Minimum optical phonon frequency and transverse speed of sound of selected crystals of four elements

The minimum optical phonon frequency and transverse speed of sound of 11 crystals of four elements were determined by Stillinger-Weber calculations in LAMMPS and are presented below.

| crystal | structure | min. optical phonon at Γ (cm⁻¹) | transverse speed of sound (km/s) |
|---|---|---|---|
| Hg4Te2SeS | Pmm2 | 40.96 | 1.41 |
| ZnCdHg2Te4 | P-42m | 56.28 | 1.57 |
| Cd2Hg2Te3Se | R3m | 30.03 | 1.61 |
| Cd2HgTe2Se | I-4m2 | 53.89 | 1.76 |
| Cd2HgTe2S | P3m1 | 41.49 | 1.82 |
| Zn3Cd3Te5S | P3m1 | 26.35 | 1.97 |
| Cd4Te2SeS | Pm | 57.95 | 2.11 |
| Cd3HgTeS3 | Cm | 59.84 | 2.26 |
| Zn4CdTeSe4 | R3m | 36.94 | 2.30 |
| Cd5TeSe2S2 | Imm2 | 60.18 | 2.39 |
| Zn5HgTe3S3 | P3m1 | 31.40 | 2.41 |

The transverse speed of sound and the minimum optical phonon frequency do not appear to be correlated in any systematic way for these crystals. The transverse speed of sound ranges from 1.41 km/s for Hg4Te2SeS to 2.41 km/s for Zn5HgTe3S3. With transverse speed of sound values of 2.39 km/s and 2.41 km/s, Cd5TeSe2S2 and Zn5HgTe3S3 are nearly matched, yet their minimum optical phonon frequency is 60.18 cm⁻¹ and 31.40 cm⁻¹, respectively.